### Outward shift of the neighbours and density of states near the Fermi level of nitrogen vacancies from calculation

For 14 nitrogen vacancies, the outward shift of the neighbours and density of states near the Fermi level listed here were calculated with PBEsol, using the unnamed code.

| crystal | crystal structure | defect | mean outward shift of neighbours (Å) | DOS within 0.4 eV of the Fermi level (states/eV per atom) |
|---|---|---|---|---|
| Ta4Nb4CN3 | P3m1 | N vacancy (site 1 of 3), cell of 47 atoms | 0.001 | 0.5 |
| Hf4N3 | I4/mmm | N vacancy (site 1 of 2), cell of 34 atoms | 0.046 | 0.4 |
| Ti7NbN8 | C2/m | N vacancy (site 4 of 4), cell of 31 atoms | 0.043 | 0.4 |
| Ti3Nb2CN4 | Cm | N vacancy (site 4 of 4), cell of 29 atoms | 0.091 | 0.4 |
| Nb5CN4 | I4/m | N vacancy, cell of 29 atoms | -0.101 | 0.4 |
| Zr3NbN4 | Cmmm | N vacancy (next to 1 Nb and 5 Zr), cell of 31 atoms | 0.052 | 0.4 |
| HfTaNb4N6 | Amm2 | N vacancy (next to 5 Nb and 1 Ta), cell of 23 atoms | 0.007 | 0.3 |
| TaNb3N4 | Imm2 | N vacancy (next to 5 Nb and 1 Ta), cell of 31 atoms | -0.010 | 0.3 |
| Zr2HfN3 | Cm | N vacancy (site 1 of 6), cell of 35 atoms | 0.042 | 0.3 |
| ZrHf7CN7 | Cm | N vacancy (site 5 of 7), cell of 31 atoms | 0.037 | 0.3 |
| Ta4N5 | I4/m | N vacancy (5-fold site), cell of 35 atoms | -0.006 | 0.2 |
| Ti4C3N | R-3m | N vacancy, cell of 31 atoms | 0.059 | 0.2 |
| Ta2NbN3 | P3 | N vacancy (next to 2 Nb and 3 Ta), cell of 35 atoms | -0.015 | 0.2 |
| MgHf3N4 | Pm-3m | N vacancy (next to 4 Hf and 2 Mg), cell of 31 atoms | 0.060 | 0.2 |

Across the table, the outward shift of the neighbours is largest for the N vacancy in Ti3Nb2CN4 (0.091 Å) and smallest for the N vacancy in Nb5CN4 (-0.101 Å). Here the outward shift of the neighbours and the density of states near the Fermi level appear to vary independently of each other. Averaged over the 3 crystals that contain titanium, the outward shift of the neighbours comes to 0.064 Å, while the others average 0.010 Å.